For 10 point defects in crystals that contain boron, the density of states near the Fermi level, change in volume per atom and distance to the site's neighbours listed here were obtained from calculations with PBE, carried out in VASP 6.6.1.

```
crystal   crystal structure                      defect  DOS within 0.4 eV of the Fermi level (states/eV per atom)  change in volume (%)  mean distance to neighbours (Å)
ScCo3B2              P6/mmm                       25% C                                                      0.520                −1.292                             1.99
Mg3FeB8                Cmmm  Cu-doped, cell of 24 atoms                                                      0.337                −0.950                             2.43
Co2B                 I4/mcm                     12.5% C                                                      1.035                −0.190                             2.12
FeCoB                  Fmmm                     12.5% C                                                      0.868                −0.085                             2.14
MoB2               P6_3/mmc   N-doped, cell of 48 atoms                                                      0.352                −0.074                             1.65
LiB2C4                 Cmmm   N-doped, cell of 28 atoms                                                      0.102                 0.096                             1.48
GaInBAs3               P3m1  Sn-doped, cell of 24 atoms                                                      0.120                 0.975                             2.49
Be2B           antifluorite  Si-doped, cell of 48 atoms                                                      0.253                 1.084                             2.00
AlInB2P4                R3m  Si-doped, cell of 32 atoms                                                      0.128                 2.762                             2.35
MgAl3B8              P6/mmm                     12.5% C                                                      0.142                 3.188                             1.75
```

The values of density of states near the Fermi level lie between 0.102 states/eV per atom, found for N-doped LiB2C4, and 1.035 states/eV per atom, found for Co2B with 12.5% C. The change in volume per atom generally decreases as the density of states near the Fermi level increases. Where the density of states near the Fermi level is higher, the change in volume per atom is for the most part smaller.

Compare MgAl3B8 with 12.5% C and N-doped LiB2C4: the density of states near the Fermi level is higher for MgAl3B8 with 12.5% C (0.142 states/eV per atom against 0.102 states/eV per atom), whereas the change in volume per atom of MgAl3B8 with 12.5% C is larger (3.188 % against 0.096 %). This does not follow the tendency. Of the crystals listed, 3 contain cobalt. Their mean density of states near the Fermi level is 0.808 states/eV per atom, compared with 0.205 states/eV per atom for the others.